**Calculated refractive index, minimum optical phonon frequency and minimum direct gap of crystals that contain lanthanum**

The table below collects the refractive index, minimum optical phonon frequency and minimum direct gap for 11 crystals that contain lanthanum. Every value comes from an r2SCAN calculation carried out in the unnamed plane-wave code.

\begin{tabular}{lrrrr}
\hline
crystal & structure & long-wavelength refractive index & min. optical phonon at Γ (cm⁻¹) & minimum direct gap (eV) \\
\hline
LaLuF6 & P2/m & 1.530 & -71.0 & 7.119 \\
LaYAl2O6 & R32 & 2.040 & -82.6 & 5.091 \\
La2MgHfO6 & R-3 & 2.095 & -43.2 & 5.004 \\
La2CdSiO6 & R-3 & 2.120 & 89.1 & 4.785 \\
LaClO & P4/nmm & 2.010 & 115.0 & 4.570 \\
La2O3 & P-3m1 & 2.110 & 102.2 & 4.345 \\
LaNbO4 & C2/m & 2.033 & -136.0 & 4.071 \\
La2MgTiO6 & R-3 & 2.202 & -28.2 & 3.773 \\
LaYV2O8 & I-4 & 2.134 & 117.6 & 3.324 \\
CaLa2S4 & I-42d & 2.576 & 80.9 & 2.590 \\
LaYSe3 & Pnma & 2.654 & 23.1 & 2.224 \\
\hline
\end{tabular}

In general, the minimum direct gap runs against the refractive index: where the refractive index is higher, the minimum direct gap is usually smaller. Set against LaNbO4, La2CdSiO6 breaks the pattern: with 2.120 its refractive index is higher than the 2.033 of LaNbO4, but with 4.785 eV its minimum direct gap is larger than the 4.071 eV of LaNbO4. The refractive index is highest for LaYSe3, with 2.654, and lowest for LaLuF6, with 1.530.

Wherever a phonon table contains a negative frequency, that value denotes an imaginary mode, and the structure in question is therefore not stable as given.